### Defect formation energy and outward shift of the neighbours across point defects in crystals that contain arsenic

For 10 point defects in crystals that contain arsenic, the table gives the defect formation energy and outward shift of the neighbours as SevenNet-0 calculations in SevenNet 0.13.0 yield them.

```json
[
  {"crystal": "Ga2AsP", "crystal structure": "R3m", "defect": "As-on-P antisite, cell of 28 atoms", "defect formation energy (eV)": 0.165, "mean outward shift of neighbours (Å)": 0.07},
  {"crystal": "ZnGeAsN", "crystal structure": "P3m1", "defect": "As-on-Ge antisite, cell of 36 atoms", "defect formation energy (eV)": 0.383, "mean outward shift of neighbours (Å)": 0.15},
  {"crystal": "In4AsP3", "crystal structure": "R-3m", "defect": "P-on-In antisite (next to 6 P), cell of 32 atoms", "defect formation energy (eV)": 0.443, "mean outward shift of neighbours (Å)": -0.06},
  {"crystal": "Ga4SbAs2P", "crystal structure": "Pm", "defect": "Sb-on-As antisite (site 1 of 2), −2.4% biaxial strain in the (001) plane, cell of 32 atoms", "defect formation energy (eV)": 0.593, "mean outward shift of neighbours (Å)": 0.14},
  {"crystal": "In5Sb2AsP2", "crystal structure": "R3m", "defect": "Sb-on-In antisite (next to 3 P and 1 Sb), cell of 30 atoms", "defect formation energy (eV)": 0.787, "mean outward shift of neighbours (Å)": 0.08},
  {"crystal": "B3AsP2", "crystal structure": "I-4m2", "defect": "B vacancy (next to 2 As and 2 P), cell of 29 atoms", "defect formation energy (eV)": 1.125, "mean outward shift of neighbours (Å)": -0.02},
  {"crystal": "Rb2Ca2SbAs", "crystal structure": "P4mm", "defect": "Ca vacancy, +1.5% biaxial strain in the (001) plane, cell of 23 atoms", "defect formation energy (eV)": 2.337, "mean outward shift of neighbours (Å)": 0.10},
  {"crystal": "Ga4As3P", "crystal structure": "P-43m", "defect": "P vacancy, cell of 31 atoms", "defect formation energy (eV)": 2.770, "mean outward shift of neighbours (Å)": -0.34},
  {"crystal": "Al6Sb2As3P", "crystal structure": "Pmm2", "defect": "Al vacancy (site 1 of 6), cell of 23 atoms", "defect formation energy (eV)": 2.869, "mean outward shift of neighbours (Å)": -0.34},
  {"crystal": "B2SbAs", "crystal structure": "R3m", "defect": "As vacancy, cell of 27 atoms", "defect formation energy (eV)": 4.037, "mean outward shift of neighbours (Å)": 0.32}
]
```

Across the table, the defect formation energy and the outward shift of the neighbours appear unrelated.

Each defect is neutral, and its energy counts atoms as exchanged with the pure elements.